## Maximum atomic spin moment and maximum gap near the Fermi level across titanium-doped crystals

Here are 8 titanium-doped crystals, each with its maximum atomic spin moment and maximum gap near the Fermi level. The numbers come from calculations with HSE06, run in VASP. A separate method, PBEsol, was used to relax the structures first.

```json
[
  {"crystal": "Cs2LiGaH4F2", "crystal structure": "C2/m", "defect": "Ti-doped, cell of 40 atoms", "max. spin moment of an atom (μB)": 0.834, "max. gap near the Fermi level (eV)": 3.6},
  {"crystal": "Al3GaO6", "crystal structure": "R3", "defect": "Ti-doped, cell of 40 atoms", "max. spin moment of an atom (μB)": 0.912, "max. gap near the Fermi level (eV)": 3.3},
  {"crystal": "ScAlO3", "crystal structure": "R32", "defect": "Ti-doped, cell of 40 atoms", "max. spin moment of an atom (μB)": 0.814, "max. gap near the Fermi level (eV)": 3.1},
  {"crystal": "Sc2SO2", "crystal structure": "P6_3/mmc", "defect": "Ti-doped, cell of 30 atoms", "max. spin moment of an atom (μB)": 0.877, "max. gap near the Fermi level (eV)": 1.6},
  {"crystal": "AlInS3", "crystal structure": "R3c", "defect": "Ti-doped, cell of 30 atoms", "max. spin moment of an atom (μB)": 0.749, "max. gap near the Fermi level (eV)": 1.6},
  {"crystal": "Sc3In2N5", "crystal structure": "C2/m", "defect": "Ti-doped, cell of 30 atoms", "max. spin moment of an atom (μB)": 0.795, "max. gap near the Fermi level (eV)": 1.5},
  {"crystal": "ScAl2Ga3As6", "crystal structure": "P31m", "defect": "Ti-doped, cell of 36 atoms", "max. spin moment of an atom (μB)": 0.045, "max. gap near the Fermi level (eV)": 1.4},
  {"crystal": "Al3AsP2", "crystal structure": "P3m1", "defect": "Ti-doped, cell of 24 atoms", "max. spin moment of an atom (μB)": 0.813, "max. gap near the Fermi level (eV)": 1.0}
]
```

As a rule, the maximum gap near the Fermi level is larger where the maximum atomic spin moment is larger. Ti-doped Al3AsP2 and Ti-doped AlInS3 break the pattern. The maximum atomic spin moment of Ti-doped Al3AsP2, 0.813 μB, is larger than the 0.749 μB of Ti-doped AlInS3. Even so, its maximum gap near the Fermi level is smaller: 1.0 eV against 1.6 eV. Ti-doped ScAlO3 and Ti-doped Al3AsP2 have nearly the same maximum atomic spin moment, 0.814 μB and 0.813 μB. Their maximum gap near the Fermi level differs clearly, 3.1 eV against 1.0 eV. Of all the crystals here, Ti-doped Al3GaO6 has the largest maximum atomic spin moment, at 0.912 μB. Ti-doped ScAl2Ga3As6 has the smallest, at 0.045 μB.